Below are the Fermi velocities of 10 crystals that contain lead. These were computed, not measured. We used WC as run in GPAW. The geometries came from an earlier relaxation with PBE. No calculation was needed for the mean atomic mass. The formula fixed it.

| crystal | structure | mean Fermi velocity (×10⁵ m/s) | mean atomic mass (u) |
|---|---|---|---|
| SiPb | I-4m2 | 11.4 | 118 |
| PbBi | CsCl type | 11.0 | 208 |
| PbBi | P4/mmm | 11.0 | 208 |
| PbBi | WC type | 10.9 | 208 |
| GePb | zinc blende | 8.1 | 140 |
| GeSnPb2 | P3m1 | 7.3 | 151 |
| ZnPbS2 | P4/mmm | 7.2 | 84 |
| BePbS2 | P4/mmm | 7.1 | 70 |
| FeCoCuPb | F-43m | 4.3 | 96 |
| FeCoAgPb | F-43m | 2.9 | 107 |

- The Fermi velocity was highest for SiPb (11.4 ×10⁵ m/s) and lowest for FeCoAgPb (2.9 ×10⁵ m/s).
- Mean atomic mass and Fermi velocity tended to rise together. A higher mean atomic mass usually came with a higher Fermi velocity.
- An exception appeared with PbBi (WC type). Its mean atomic mass of 208 u exceeded the 118 u of SiPb. Its Fermi velocity of 10.9 ×10⁵ m/s was nonetheless lower than that of SiPb, which was 11.4 ×10⁵ m/s.
- FeCoAgPb and ZnPbS2 also broke the trend. The mean atomic mass of FeCoAgPb was 107 u, and that of ZnPbS2 was 84 u. So FeCoAgPb had the higher mean atomic mass. Even so, its Fermi velocity of 2.9 ×10⁵ m/s was lower than the 7.2 ×10⁵ m/s of ZnPbS2.
- Among the crystals that contain bismuth, 3 in all, the Fermi velocity averaged 11.0 ×10⁵ m/s. The remaining crystals averaged 6.9 ×10⁵ m/s.